The maximum atomic spin moments shown here for 14 crystals that contain chromium come from r2SCAN calculations run in VASP. All geometries were relaxed with PBEsol first, and the values here were calculated on those. No calculation is needed for the mean atomic mass, since the formula fixes it.

```json
[
  {"crystal": "CrPb2", "structure": "P6_222", "max. spin moment of an atom (μB)": 4.129, "mean atomic mass (u)": 155.5},
  {"crystal": "MnCr3Se4", "structure": "P2/m", "max. spin moment of an atom (μB)": 4.121, "mean atomic mass (u)": 65.9},
  {"crystal": "CrF2", "structure": "P2_1/c", "max. spin moment of an atom (μB)": 3.763, "mean atomic mass (u)": 30.0},
  {"crystal": "Cr2CdS4", "structure": "spinel", "max. spin moment of an atom (μB)": 3.040, "mean atomic mass (u)": 49.2},
  {"crystal": "TiCrCuS4", "structure": "Ima2", "max. spin moment of an atom (μB)": 2.911, "mean atomic mass (u)": 41.7},
  {"crystal": "MgCr4CoO8", "structure": "F-43m", "max. spin moment of an atom (μB)": 2.908, "mean atomic mass (u)": 29.9},
  {"crystal": "Nb2Cr3WN6", "structure": "Cmmm", "max. spin moment of an atom (μB)": 2.873, "mean atomic mass (u)": 50.8},
  {"crystal": "Cr2AlGaO6", "structure": "R3", "max. spin moment of an atom (μB)": 2.862, "mean atomic mass (u)": 29.7},
  {"crystal": "Ti3CrC2", "structure": "P6_3/mmc", "max. spin moment of an atom (μB)": 2.862, "mean atomic mass (u)": 36.6},
  {"crystal": "KCrSbAsS7", "structure": "P1", "max. spin moment of an atom (μB)": 2.853, "mean atomic mass (u)": 46.6},
  {"crystal": "YCrO3", "structure": "cubic perovskite", "max. spin moment of an atom (μB)": 2.677, "mean atomic mass (u)": 37.8},
  {"crystal": "NbCrN2", "structure": "Fd-3m", "max. spin moment of an atom (μB)": 2.618, "mean atomic mass (u)": 43.2},
  {"crystal": "CrPt2W5", "structure": "P-4m2", "max. spin moment of an atom (μB)": 2.227, "mean atomic mass (u)": 170.2},
  {"crystal": "TiCr2MoN4", "structure": "Pmm2", "max. spin moment of an atom (μB)": 0.828, "mean atomic mass (u)": 38.0}
]
```

CrPb2 comes out on top for maximum atomic spin moment with 4.129 μB, while TiCr2MoN4 sits at the bottom with 0.828 μB. The mean atomic mass doesn't follow the maximum atomic spin moment in any obvious pattern across this table. The maximum atomic spin moment hardly tells CrPb2 and MnCr3Se4 apart (4.129 μB against 4.121 μB). The mean atomic mass does, with 155.5 u against 65.9 u.